Listed below are 18 crystals that contain lanthanum. For each, the longitudinal speed of sound and transverse speed of sound were obtained by calculation with PBE in the unnamed code.

| crystal | structure | longitudinal speed of sound (km/s) | transverse speed of sound (km/s) |
|---|---|---|---|
| La2MgIn9 | P-3m1 | 3.35 | 1.860 |
| LaClO | P4/nmm | 4.57 | 2.467 |
| KLaNb2O6 | P4/mmm | 7.11 | 3.830 |
| LaZnSbO | P4/nmm | 3.66 | 1.796 |
| LaPd3 | Cu3Au type | 4.11 | 2.135 |
| LaAl3O6 | R3 | 7.80 | 4.358 |
| La2YAl3O9 | P4/mmm | 7.78 | 4.621 |
| LaSc2AlO6 | R3 | 7.08 | 3.661 |
| KLaZr2O6 | P4/mmm | 7.09 | 3.959 |
| La2FeBiO6 | R-3 | 4.67 | 2.346 |
| LaTi2AgO6 | P4/mmm | 6.90 | 3.621 |
| LaGaIn2O6 | R3 | 5.47 | 2.772 |
| LaInCu2O4 | C2/m | 4.97 | 2.151 |
| LaLu3S4 | Pm-3m | 4.33 | 2.212 |
| KLaHf2O6 | Fm-3m | 6.24 | 3.549 |
| La4Bi3Sb | Pm-3m | 3.36 | 1.889 |
| KLaSn2O6 | Pmm2 | 6.17 | 3.585 |
| NaLaHf2O6 | Cmmm | 6.06 | 3.537 |

The longitudinal speed of sound and the transverse speed of sound tend to rise together across the table. A counterexample is provided by LaInCu2O4 and LaClO. The longitudinal speed of sound is 4.97 km/s for LaInCu2O4 and 4.57 km/s for LaClO, so that of LaInCu2O4 is higher. The transverse speed of sound is 2.151 km/s for LaInCu2O4 and 2.467 km/s for LaClO, so that of LaInCu2O4 is lower.